Below are 7 point defects in crystals that contain oxygen. For each one the gap between filled and empty levels and defect formation energy were calculated with PBEsol, using Quantum ESPRESSO.

```
crystal    crystal structure                                                                        defect  gap between filled and empty levels (eV)  defect formation energy (eV)
GaInO3                   R3c                                           In-on-Ga antisite, cell of 40 atoms                                       1.7                           0.9
K3TaNb2O9               Amm2                                                  Nb vacancy, cell of 29 atoms                                       0.0                          14.1
HfTiO4               P-42_1m                                                  Hf vacancy, cell of 23 atoms                                       0.0                          16.5
Si2GeO6                   C2                                              H interstitial, cell of 37 atoms                                       0.5                           1.7
SiGeO4                  Cmmm  Ge-on-Si antisite, −1.5% biaxial strain in the (001) plane, cell of 24 atoms                                       3.1                           3.3
SiSn3O8                  R-3                                    O vacancy (next to 3 Sn), cell of 23 atoms                                       1.3                           3.2
GaBO3                   R-3c                                                   B vacancy, cell of 39 atoms                                       0.2                          10.6
```

The mean gap between filled and empty levels is 1.6 eV for the 3 crystals that contain silicon. For the others it is 0.5 eV. The gap between filled and empty levels and the defect formation energy mostly move in opposite ways. A crystal with a larger gap between filled and empty levels usually has a lower defect formation energy. Compare the Ge-on-Si antisite in SiGeO4 and the H interstitial in Si2GeO6. The gap between filled and empty levels is larger for the Ge-on-Si antisite in SiGeO4, 3.1 eV against 0.5 eV. Still, the defect formation energy of the Ge-on-Si antisite in SiGeO4 is higher, 3.3 eV against 1.7 eV.

The defect energies are for neutral defects. Atoms that are added or removed are exchanged with the pure elements.